We calculated the density and net spin moment per atom of 18 crystals that contain oxygen. The calculations used PBEsol and were run in Quantum ESPRESSO. The mean atomic mass column is not computed. It is fixed by the chemical formula.

| crystal | structure | mean atomic mass (u) | density (g/cm³) | net moment per atom (μB) |
|---|---|---|---|---|
| MnSO4 | Cmcm | 25 | 3.47 | 0.833 |
| V2CoO6 | C2/m | 29 | 3.83 | 0.333 |
| CaCoSi2O6 | C2/c | 25 | 3.83 | 0.300 |
| Ba2CoB6O12 | R-3 | 28 | 4.15 | 0.143 |
| VAl3O6 | R3 | 23 | 4.23 | 0.200 |
| LiNiO2 | I4_1/amd | 24 | 4.90 | 0.000 |
| Mn2O3 | Cmcm | 32 | 4.92 | 1.511 |
| Cu2SiO4 | I4_1/amd | 31 | 4.93 | 0.259 |
| TiNbV2O8 | Immm | 31 | 4.93 | 0.249 |
| SrFeO3 | cubic perovskite | 38 | 5.84 | 0.692 |
| MnZnO3 | I4/mcm | 34 | 5.94 | 0.000 |
| ZnCoO3 | R-3 | 34 | 6.15 | 0.200 |
| Cd2Co3O5 | I-4m2 | 48 | 6.25 | 0.885 |
| Fe2PbS2O | Pmmn | 67 | 6.35 | 0.988 |
| CoCuRh4O8 | F-43m | 47 | 7.28 | 0.264 |
| RhWMo2O8 | Cmm2 | 51 | 7.70 | 0.057 |
| La2HfMnO6 | P4/mmm | 61 | 7.99 | 0.260 |
| RuPbO3 | I4/mcm | 71 | 9.81 | 0.256 |

Here the mean atomic mass and the net spin moment per atom seem unrelated. Neither tracks the other in a clear way.